This table lists the minimum optical phonon frequency, mean nearest-neighbour distance and density of 13 crystals of three elements, calculated with PET-OMAD-S in UPET 0.3.1. The mean atomic mass is determined by the formula and is therefore independent of the method used.

```
crystal    structure  min. optical phonon at Γ (cm⁻¹)  mean nearest-neighbour distance (Å)  density (g/cm³)  mean atomic mass (u)
NbVMo2         F-43m                            206.4                                 2.70             9.16                    84
MoSiN2        P4/mmm                           −432.3                                 2.10             6.60                    38
Ta3Si2Ge4       C222                            102.2                                 2.60            10.72                    99
NbVSi           P3m1                            192.3                                 2.45             6.11                    57
SiSn6C5           Cm                           −386.5                                 2.00             6.10                    67
Ta5NbC6        P-3m1                             68.6                                 2.22            13.51                    89
BaTaSe2        P-6m2                            −33.8                                 2.75             7.54                   119
BPS4             I-4                            120.1                                 1.94             2.53                    28
ZrCdO3           R-3                            106.4                                 2.08             6.37                    50
Cu4SeS3         P3m1                             42.6                                 2.23             5.09                    54
Ti2TaW3         P3m1                            112.7                                 2.71            14.34                   138
HfTiN2          Pmmn                            131.1                                 2.15            10.14                    64
ZnHgS2            Cm                             22.1                                 2.39             6.21                    83
```

The minimum optical phonon frequency ranges from −432.3 cm⁻¹ for MoSiN2 to 206.4 cm⁻¹ for NbVMo2. The minimum optical phonon frequency does not follow the mean nearest-neighbour distance in any evident way within this set. A similar mean nearest-neighbour distance does not imply a similar minimum optical phonon frequency: MoSiN2 (2.10 Å, −432.3 cm⁻¹) and ZrCdO3 (2.08 Å, 106.4 cm⁻¹) are an example. In the phonon tables, a negative frequency denotes an imaginary frequency, which indicates that the structure is not stable in the form given.